Computed Poisson's ratio and density of crystals of space group P1

The table lists Poisson's ratio and density for 18 crystals of space group P1. We compute every value with GFN1-xTB, running tblite.

| crystal | Poisson's ratio | density (g/cm³) |
|---|---|---|
| TaW2MoS8 | 0.257 | 7.5 |
| HfW3Se8 | 0.260 | 9.3 |
| AlGa2As2P | 0.262 | 4.2 |
| Al3Ga3AsP5 | 0.263 | 3.3 |
| Al2Ga4As3P3 | 0.274 | 4.0 |
| AlGa5As4P2 | 0.274 | 4.4 |
| Al6GaBP8 | 0.277 | 2.5 |
| Al2Ga4As5P | 0.278 | 4.5 |
| B4AsPN2 | 0.281 | 3.6 |
| Al3Ga3As4P2 | 0.285 | 4.0 |
| Ga4InAs2P3 | 0.285 | 4.5 |
| NbWMoS6 | 0.288 | 6.2 |
| Al3Ga4As7 | 0.295 | 4.6 |
| Al2GaAs2P | 0.298 | 3.8 |
| Ga6In2SbAsP6 | 0.302 | 4.5 |
| Al6Ga4In2As3P9 | 0.306 | 3.6 |
| Al3Ga2InAs4P2 | 0.307 | 4.3 |
| HfSi4GeN8 | 0.359 | 5.0 |

Density goes up and down with no clear relation to Poisson's ratio in these crystals. The density runs from 2.5 g/cm³ for Al6GaBP8 up to 9.3 g/cm³ for HfW3Se8.

We get a mean density of 7.7 g/cm³ for the 3 crystals that contain tungsten and 4.1 g/cm³ for all the others. With 0.260 for HfW3Se8 and 0.263 for Al3Ga3AsP5, the Poisson's ratio barely differs, yet we get 9.3 g/cm³ and 3.3 g/cm³ for the density.

Keep in mind that calculations like these cannot show whether every one of these crystals can be made. Some exist only on paper.